**Results for films that contain zinc: density of states near the Fermi level and mean nearest-neighbour distance**

For this part of the work we calculated the density of states near the Fermi level and mean nearest-neighbour distance of 7 films that contain zinc, using PBEsol as implemented in VASP, and the results are collected in the table below.

| crystal | crystal structure | film | DOS within 0.2 eV of the Fermi level (states/eV per atom) | mean nearest-neighbour distance (Å) |
|---|---|---|---|---|
| LaZnPd2(10-10) | P6_3/mmc | 7.6 Å | 0.6 | 2.6577 |
| YZnPt(110) | I4mm | 5.0 Å | 0.8 | 2.6381 |
| MnZn(110) | CsCl type | 6.2 Å | 0.9 | 2.5466 |
| ZnNiSn2(10-10) | P-3m1 | 10.8 Å | 0.4 | 2.5262 |
| ZnCu2(100) | I4/mmm | 3.9 Å | 0.4 | 2.4793 |
| ZnNi(110) | P4/mmm | 5.7 Å | 0.5 | 2.4364 |
| Zn3TeO2(10-10) | – | 8 Å, Te at the surface | 0.2 | 2.0653 |

The highest density of states near the Fermi level in the table belongs to MnZn(110) (0.9 states/eV per atom), and the lowest to Zn3TeO2(10-10) (0.2 states/eV per atom). There is a general tendency for the mean nearest-neighbour distance to be larger where the density of states near the Fermi level is higher, even if not every crystal follows it. Against this trend, MnZn(110) combines a higher density of states near the Fermi level than LaZnPd2(10-10) (0.9 states/eV per atom versus 0.6 states/eV per atom) with a mean nearest-neighbour distance that is smaller (2.5466 Å versus 2.6577 Å).